### Calculated lattice parameter b and mean nearest-neighbour distance for crystals of space group Imma that contain oxygen

rev-vdW-DF2 calculations in CP2K 2026.2 gave the lattice parameter b and mean nearest-neighbour distance listed here for 9 crystals of space group Imma that contain oxygen.

| crystal | b (Å) | mean nearest-neighbour distance (Å) |
|---|---|---|
| SrZrO3 | 8.228 | 2.19 |
| SrSnO3 | 8.184 | 2.18 |
| SrHfO3 | 8.141 | 2.17 |
| SrTiO3 | 7.840 | 2.10 |
| WMoO6 | 7.499 | 1.82 |
| Ca2SnO4 | 6.732 | 2.16 |
| Cd2SnO4 | 6.592 | 2.15 |
| Zn2SnO4 | 6.350 | 2.05 |
| Mg2SnO4 | 6.328 | 2.05 |

The largest lattice parameter b belongs to SrZrO3 at 8.228 Å, the smallest lattice parameter b to Mg2SnO4 at 6.328 Å. Crystals with a larger mean nearest-neighbour distance mostly have a larger lattice parameter b as well. Compare Ca2SnO4 and SrTiO3: the mean nearest-neighbour distance of Ca2SnO4 is larger (2.16 Å against 2.10 Å), but its lattice parameter b is smaller (6.732 Å against 7.840 Å). The lattice parameter b averages 8.098 Å among the 4 crystals that contain strontium and 6.700 Å among the rest.